Calculated values of density of states near the Fermi level, lattice parameter b and lattice parameter a for crystals of space group Pmm2 that contain hydrogen

Calculations with PBEsol in GPAW 26.7.0 gave the density of states near the Fermi level, lattice parameter b and lattice parameter a of 8 crystals of space group Pmm2 that contain hydrogen, which are listed in the table.

```
crystal	DOS within 0.2 eV of the Fermi level (states/eV per atom)	b (Å)	a (Å)
ZrV2SnH2	0.5	4.458	3.96
LaGaTe2H2	0.2	4.429	3.55
V2SnPbH2	0.9	4.259	3.24
GaInTe2H2	0.3	4.209	3.21
YGaTe2H2	0.2	4.184	3.46
ScGaTe2H2	0.2	4.012	3.35
V2GeSnH2	0.5	3.744	3.24
TiHClO	0.4	2.992	2.97
```

Where the lattice parameter a was larger, the lattice parameter b was usually larger too. An exception appeared between YGaTe2H2 and V2SnPbH2. The lattice parameter a was 3.46 Å for YGaTe2H2 and 3.24 Å for V2SnPbH2, but the lattice parameter b was 4.184 Å and 4.259 Å, so the lattice parameter b of YGaTe2H2 was smaller.